### Results for crystals that contain arsenic: minimum optical phonon frequency, heat capacity at 300 K, longitudinal speed of sound and Poisson's ratio

We calculate the minimum optical phonon frequency, heat capacity at 300 K, longitudinal speed of sound and Poisson's ratio of 11 crystals that contain arsenic with PET-OMAD-S, using UPET 0.3.1, and collect the results in the table below.

```
crystal             min. optical phonon at Γ (cm⁻¹)  isobaric heat capacity at 300 K (J/(K·mol of atoms))  longitudinal speed of sound (km/s)  Poisson's ratio
CaNi2As2 (I4/mmm)                             39.90                                                  24.5                               4.705             0.33
NiAs (NiAs type)                             130.85                                                  24.1                               5.019             0.36
BaFe2As2 (I4/mmm)                             95.65                                                  23.7                               4.303             0.28
NbAs (WC type)                               261.24                                                  23.3                               5.736             0.26
AlGa2SbAs2 (I-4m2)                            60.31                                                  23.2                               4.557             0.26
Ga3As2N (I-4m2)                               65.96                                                  22.5                               5.162             0.28
OsAsS (P2_1/c)                               122.87                                                  22.1                               5.580             0.23
GaBAs2 (R3m)                                  76.95                                                  21.3                               5.463             0.25
Al2GaAsN2 (I-4m2)                            127.76                                                  19.4                               6.730             0.32
HgAs2O6 (P-31m)                              102.99                                                  18.3                               5.177             0.36
BAs (wurtzite)                               115.55                                                  17.4                               7.354             0.20
```

The table shows a tendency for the heat capacity at 300 K to decrease as the longitudinal speed of sound increases. A comparison of NbAs and HgAs2O6 runs against this tendency. NbAs has the higher longitudinal speed of sound of the two (5.736 km/s against 5.177 km/s), while its heat capacity at 300 K (23.3 J/(K·mol of atoms)) is higher than that of HgAs2O6 (18.3 J/(K·mol of atoms)). The longitudinal speed of sound spans from 4.303 km/s for BaFe2As2 to 7.354 km/s for BAs.